Change in volume per atom and distance to the site's neighbours across a set of point defects in crystals that contain silicon

Each row of the table is one of 12 point defects in crystals that contain silicon, and the columns give the change in volume per atom and distance to the site's neighbours. These numbers were not measured but calculated, with PET-OMat-S in UPET.

<table>
<tr><th>crystal</th><th>crystal structure</th><th>defect</th><th>change in volume (%)</th><th>mean distance to neighbours (Å)</th></tr>
<tr><td>Sc2Si2O7</td><td>C2/m</td><td>25% Pb</td><td>4.69</td><td>2.365</td></tr>
<tr><td>Mg2SiSnN4</td><td>I-4</td><td>25% In, +3% biaxial strain in the (001) plane</td><td>4.01</td><td>2.262</td></tr>
<tr><td>Si5Ge3</td><td>Pm</td><td>20% As</td><td>3.11</td><td>2.498</td></tr>
<tr><td>HfTiSi2</td><td>Pmn2_1</td><td>25% Zr</td><td>2.38</td><td>2.714</td></tr>
<tr><td>Si2GeSnO8</td><td>Pm</td><td>25% Al</td><td>2.04</td><td>1.925</td></tr>
<tr><td>Ti3NiSi4</td><td>Pm</td><td>25% As</td><td>1.94</td><td>2.638</td></tr>
<tr><td>Si3C</td><td>P3m1</td><td>16.7% N</td><td>1.14</td><td>1.984</td></tr>
<tr><td>Si2CO6</td><td>C2</td><td>B-doped, cell of 54 atoms</td><td>0.72</td><td>1.467</td></tr>
<tr><td>Ti2ZnCuSi4</td><td>P-4m2</td><td>12.5% Ta</td><td>0.55</td><td>2.781</td></tr>
<tr><td>Si3Ge</td><td>P3m1</td><td>11.1% As</td><td>−0.07</td><td>2.449</td></tr>
<tr><td>SiC</td><td>R3m</td><td>4.17% N</td><td>−0.58</td><td>1.918</td></tr>
<tr><td>RuSi</td><td>P2_13</td><td>6.25% Fe</td><td>−0.97</td><td>2.666</td></tr>
</table>

Of all the crystals in the table, Sc2Si2O7 with 25% Pb has the largest change in volume per atom, at 4.69 %, and RuSi with 6.25% Fe has the smallest change in volume per atom, at −0.97 %. If we compare the distance to the site's neighbours with the change in volume per atom, no clear pattern appears. Knowing one of them here does not tell us much about the other. Ti3NiSi4 with 25% As and RuSi with 6.25% Fe have nearly the same distance to the site's neighbours, 2.638 Å and 2.666 Å, but their change in volume per atom differs clearly: 1.94 % against −0.97 %. It helps to compare groups. Among the 3 crystals that contain carbon, the change in volume per atom averages 0.43 %, whereas the remaining crystals average 1.96 %.